Minimum direct gaps of crystals that contain magnesium from calculation

The table below collects the calculated minimum direct gaps of 11 crystals that contain magnesium, obtained with WC in SIESTA. The structures used here had been relaxed beforehand with PBEsol. The mean atomic mass is given by the chemical formula alone and was not calculated.

```
crystal   structure  mean atomic mass (u)  minimum direct gap (eV)
Mg2CdO3        P3m1                    35                      0.3
MgZnCdO3     Cmc2_1                    42                      0.9
MgZn2O3      Cmc2_1                    34                      1.7
MgTaNbO6    P-42_1m                    44                      2.4
Mg2Zn3S5        R3m                    41                      2.5
MgAlInO4        R3m                    33                      2.7
MgAlGaO4        R3m                    26                      2.9
Mg3Zn2O5     I4/mmm                    28                      3.1
MgNb2O6        Pbcn                    34                      3.6
Mg6ZnO7        R-3m                    23                      3.6
Mg5Zn2O7       C2/m                    26                      3.6
```

Crystals with a larger minimum direct gap mostly have a lower mean atomic mass. For MgTaNbO6, the minimum direct gap of 2.4 eV exceeds the 0.3 eV of Mg2CdO3, yet its mean atomic mass is higher, 44 u against 35 u, contrary to the trend. Not all of these crystals are necessarily makeable, and calculations of this kind do not settle the question. Some exist only on paper.